We report the density of states near the Fermi level, density and mean nearest-neighbour distance of 11 crystals of space group I422, calculated at the r2SCAN level with VASP 6.6.1. Unlike the other columns, the mean atomic mass is determined by the formula and not by calculation.

```
crystal   mean atomic mass (u)  DOS within 0.2 eV of the Fermi level (states/eV per atom)  density (g/cm³)  mean nearest-neighbour distance (Å)
YAl3Te4                   85.0                                                      0.567              5.1                                2.828
Al4CuRu                   45.4                                                      0.461              5.0                                2.538
Ta4BC                    124.4                                                      0.442             15.6                                2.444
MnRuSn4                  105.1                                                      0.427              8.8                                2.800
AuPdPb4                  188.7                                                      0.424             12.5                                3.017
HgPdPb4                  189.3                                                      0.394             11.9                                3.049
In4CuAg                  105.1                                                      0.371              8.3                                2.845
Al4CuPt                   61.1                                                      0.363              6.7                                2.561
LaGa3Te4                 107.3                                                      0.361              6.3                                2.916
YGa3Te4                  101.1                                                      0.329              6.2                                2.898
LuGa3Te4                 111.8                                                      0.325              7.0                                2.894
```

On the whole, the data show a positive tendency, with a higher density mostly found alongside a higher mean atomic mass. One exception is HgPdPb4 relative to Ta4BC. The mean atomic mass is 189.3 u for HgPdPb4 and 124.4 u for Ta4BC, but the density of HgPdPb4, 11.9 g/cm³, is lower than the 15.6 g/cm³ of Ta4BC. HgPdPb4 has the heavier atoms yet the lower density, a result attributable to its volume per atom of 26.402 Å³, compared with 13.276 Å³ for Ta4BC. Among the 3 crystals that contain aluminium, the mean density is 5.6 g/cm³. The remaining crystals have a mean of 9.6 g/cm³. The density is highest for Ta4BC, at 15.6 g/cm³, and lowest for Al4CuRu, at 5.0 g/cm³.